Using the unnamed code and PBEsol, we determined the net spin moment per atom and mean nearest-neighbour distance of 9 crystals that contain vanadium. The table summarizes these results.

\begin{tabular}{lrrr}
\hline
crystal & structure & net moment per atom (μB) & mean nearest-neighbour distance (Å) \\
\hline
TiVO4 & P-42\_1m & 0.167 & 1.8937 \\
Hf3VN4 & Cmmm & 0.127 & 2.2003 \\
HfVO4 & Pmc2\_1 & 0.166 & 1.8643 \\
LiVI2F & P2/m & 0.000 & 2.5044 \\
Hf2TiVN4 & I4/mmm & 0.148 & 2.1690 \\
VIn2CS & P-6m2 & 0.106 & 2.4151 \\
HfVSn2S8 & C2/m & 0.082 & 2.4494 \\
VAsH & Cmmm & 0.000 & 1.9628 \\
VTe & Cmcm & 0.000 & 2.7534 \\
\hline
\end{tabular}

A larger net spin moment per atom was, as a rule, accompanied by a smaller mean nearest-neighbour distance. The comparison of VIn2CS with VAsH ran counter to this: a net spin moment per atom of 0.106 μB against 0.000 μB came with a mean nearest-neighbour distance of 2.4151 Å against 1.9628 Å, so the mean nearest-neighbour distance of VIn2CS was larger. A mean net spin moment per atom of 0.131 μB was found for the 4 crystals that contain hafnium, and one of 0.055 μB for the rest.